## Calculated volume per atom and effective electron mass of crystals of space group I-4

Below are the volume per atom and effective electron mass of 10 crystals of space group I-4. All values come from calculations with PBEsol in VASP.

<table>
<tr><th>crystal</th><th>volume per atom (Å³)</th><th>electron mass (mₑ)</th></tr>
<tr><td>AlTlAg2S4</td><td>22.71</td><td>0.10</td></tr>
<tr><td>LiIn2AgTe4</td><td>32.66</td><td>0.10</td></tr>
<tr><td>GaAuSnS4</td><td>22.83</td><td>0.15</td></tr>
<tr><td>GaInHgS4</td><td>24.07</td><td>0.17</td></tr>
<tr><td>LaScAlBiO6</td><td>11.79</td><td>0.37</td></tr>
<tr><td>HfSi4GeN8</td><td>10.70</td><td>0.51</td></tr>
<tr><td>NaLaHfSnO6</td><td>12.97</td><td>0.60</td></tr>
<tr><td>BeSO4</td><td>11.86</td><td>0.61</td></tr>
<tr><td>ZrHfNbAlO8</td><td>10.43</td><td>1.33</td></tr>
<tr><td>AgMo2BiO8</td><td>13.11</td><td>1.59</td></tr>
</table>

As a tendency, a larger volume per atom goes with a smaller effective electron mass. A few crystals may depart from it. The trend does not hold for AgMo2BiO8 and HfSi4GeN8. Although AgMo2BiO8 has the larger volume per atom, 13.11 Å³ compared with 10.70 Å³, its effective electron mass of 1.59 mₑ is larger than that of HfSi4GeN8, 0.51 mₑ. Another case is GaInHgS4 against AlTlAg2S4. With 24.07 Å³, GaInHgS4 has a larger volume per atom than AlTlAg2S4, which has 22.71 Å³. Even so, the effective electron mass of GaInHgS4, 0.17 mₑ, is larger than that of AlTlAg2S4, 0.10 mₑ.